I calculated change in volume per atom, density of states near the Fermi level and distance to the site's neighbours for 10 arsenic-doped crystals with PBEsol, using the unnamed plane-wave code. The results are collected in the table below.

```
crystal	crystal structure	defect	change in volume (%)	DOS within 0.4 eV of the Fermi level (states/eV per atom)	mean distance to neighbours (Å)
Ge	diamond	As-doped, cell of 54 atoms	0.7	0.1	2.5119
AlCo2Si2	P-3m1	As-doped, cell of 45 atoms	0.6	0.3	2.5849
BaPdSiGe2	I4mm	As-doped, cell of 25 atoms	0.0	0.3	2.5958
ZrTiSi2	Pmc2_1	As-doped, cell of 32 atoms	0.3	0.4	2.6651
SiSn	R3m	As-doped, cell of 32 atoms	-0.9	0.2	2.6738
WSiGe	C2/m	As-doped, cell of 36 atoms	0.2	0.2	2.6919
Ru	hcp	As-doped, cell of 36 atoms	0.3	0.8	2.6967
Mg4CdTe4Se	R-3m	As-doped, cell of 30 atoms	-1.6	0.2	2.7561
Ti	hcp	As-doped, cell of 36 atoms	-0.9	1.3	2.8180
Bi2TeO2	I4/mmm	As-doped, cell of 25 atoms	-0.8	0.2	3.6911
```

The largest value of change in volume per atom in this set, 0.7 %, is that of As-doped Ge. The smallest, −1.6 %, is that of As-doped Mg4CdTe4Se. Crystals with a larger distance to the site's neighbours mostly have a smaller change in volume per atom. An exception is As-doped Ru: its distance to the site's neighbours (2.6967 Å) is larger than that of As-doped BaPdSiGe2 (2.5958 Å), yet its change in volume per atom (0.3 %) is larger than that of As-doped BaPdSiGe2 (0.0 %). Another exception concerns As-doped Bi2TeO2 and As-doped Mg4CdTe4Se: As-doped Bi2TeO2 has the larger distance to the site's neighbours (3.6911 Å against 2.7561 Å), yet its change in volume per atom is larger than that of As-doped Mg4CdTe4Se (−0.8 % against −1.6 %). A pair with similar distance to the site's neighbours but distinct change in volume per atom is As-doped ZrTiSi2 (2.6651 Å, 0.3 %) and As-doped SiSn (2.6738 Å, −0.9 %).